## Titanium-doped crystals: distance to the site's neighbours, substitution energy and change in volume per atom

Collected below are 9 titanium-doped crystals and their distance to the site's neighbours, substitution energy and change in volume per atom, each value the result of a PBEsol calculation in VASP 6.6.1.

```
crystal    crystal structure                      defect  mean distance to neighbours (Å)  substitution energy (eV)  change in volume (%)
ZrO2                I4_1/amd  Ti-doped, cell of 30 atoms                             1.98                     1.325                −2.084
ZrN                NiAs type  Ti-doped, cell of 36 atoms                             2.23                     0.563                −1.046
Li2TaSbO6                 R3  Ti-doped, cell of 40 atoms                             1.97                     2.397                −0.482
MgGa2O4                 Imma  Ti-doped, cell of 28 atoms                             2.02                    −2.105                 1.274
LuVS4               I4_1/amd  Ti-doped, cell of 36 atoms                             2.21                    −0.216                 0.830
BiFeO3                   R3c  Ti-doped, cell of 30 atoms                             1.98                    −4.799                 0.861
Nb2AsP                    Cm  Ti-doped, cell of 24 atoms                             2.54                    −0.032                −0.284
ZrZnNi4                F-43m  Ti-doped, cell of 24 atoms                             2.75                     0.678                −1.427
Sc4AlN5                 I4/m  Ti-doped, cell of 30 atoms                             2.13                     0.098                −1.589
```

- Looking at distance to the site's neighbours alone, Ti-doped ZrZnNi4 leads with 2.75 Å, and Ti-doped Li2TaSbO6 trails with 1.97 Å.
- No clear pattern links distance to the site's neighbours and change in volume per atom among these crystals.
- Take Ti-doped ZrN and Ti-doped LuVS4. Their distances to the site's neighbours almost coincide at 2.23 Å and 2.21 Å, but their changes in volume per atom, −1.046 % and 0.830 %, are clearly apart.
- For distance to the site's neighbours, the 4 crystals that contain oxygen average 1.99 Å, against 2.37 Å for the others.

Each defect is neutral, and its energy assumes that atoms are exchanged with the pure elements.